The table below lists the maximum atomic spin moment and gap between filled and empty levels of 15 chlorine-doped crystals that contain oxygen. All values were calculated with PBEsol in Quantum ESPRESSO 7.5.

| crystal | crystal structure | defect | max. spin moment of an atom (μB) | gap between filled and empty levels (eV) |
|---|---|---|---|---|
| LiBO2 | P2_1/c | Cl-doped, cell of 32 atoms | 0.106 | 1.06 |
| Ba3Sr3P4O16 | C2/m | Cl-doped, cell of 26 atoms | 0.104 | 0.93 |
| Na2PHO4 | P2_1 | Cl-doped, cell of 32 atoms | 0.167 | 0.58 |
| SbAsO4 | – | Cl-doped, sheet, cell of 24 atoms | 0.130 | 0.46 |
| TiSiO4 | P2 | Cl-doped, cell of 36 atoms | 0.255 | 0.46 |
| Si2N2O | Cmc2_1 | Cl-doped, cell of 30 atoms | 0.085 | 0.25 |
| TiO2 | C2 | Cl-doped, cell of 24 atoms | 0.230 | 0.23 |
| NiS2O8 | R3 | Cl-doped, cell of 33 atoms | 0.729 | 0.19 |
| ZrO2 | P4_2/nmc | Cl-doped, cell of 24 atoms | 0.163 | 0.08 |
| Mn2CrO4 | C2/c | Cl-doped, cell of 28 atoms | 3.645 | 0.00 |
| HfTiO4 | P-42_1m | Cl-doped, cell of 24 atoms | 0.237 | 0.00 |
| Ta2O5 | Pbam | Cl-doped, cell of 28 atoms | 0.081 | 0.00 |
| LiO | P-62m | Cl-doped, cell of 36 atoms | 0.067 | 0.00 |
| BiSbO4 | Cmmm | Cl-doped, cell of 24 atoms | 0.116 | 0.00 |
| Y3ScO6 | P3m1 | Cl-doped, cell of 30 atoms | 0.051 | 0.00 |

At 3.645 μB, Cl-doped Mn2CrO4 tops the table in maximum atomic spin moment, while Cl-doped Y3ScO6 sits at the bottom with 0.051 μB. Within this table, the maximum atomic spin moment and the gap between filled and empty levels look unrelated.